**Point defects in crystals that contain sulfur compared by distance to the site's neighbours and change in volume per atom**

The table lists the distance to the site's neighbours and change in volume per atom of 14 point defects in crystals that contain sulfur, all calculated with r2SCAN+D3(BJ) in VASP 6.6.1.

```
crystal	crystal structure	defect	mean distance to neighbours (Å)	change in volume (%)
VS2	CdI2 type	P-doped, cell of 27 atoms	2.36	-0.881
W2Mo2SeS7	P3m1	4.76% P	2.40	-0.599
Pd3P2S8	P-3m1	Sn-doped, cell of 26 atoms	2.42	1.290
ZrMoS4	R3m	Ta-doped, cell of 24 atoms	2.45	-1.788
ReWMo2S8	Pmm2	Sc-doped, cell of 24 atoms	2.47	1.020
TiS3	P2_1/m	Bi-doped, cell of 32 atoms	2.50	2.111
PtSnSe3S	Pm	25% Al	2.53	-4.065
Mo2Se3S	P3m1	25% Nb	2.57	1.935
SnS2	CdI2 type	Li-doped, cell of 27 atoms	2.60	-5.578
ZrHfSe2S2	P-3m1	As-doped, cell of 24 atoms	2.66	-0.691
BiS2	C2/m	Te-doped, cell of 36 atoms	2.71	-0.389
Hf2TeSe2S	P3m1	11.1% Cl	2.72	-0.105
W2Mo2Se3S5	P3m1	16.7% Sb	2.86	0.920
Sn2SeS3	P3m1	I-doped, cell of 24 atoms	3.01	4.542
```

Of the crystals in the table, I-doped Sn2SeS3 has the largest distance to the site's neighbours, at 3.01 Å, while P-doped VS2 has the smallest, at 2.36 Å. For these crystals, there is no evident connection between the change in volume per atom and the distance to the site's neighbours. The 7 crystals that contain selenium have a mean distance to the site's neighbours of 2.68 Å, against 2.50 Å for the others.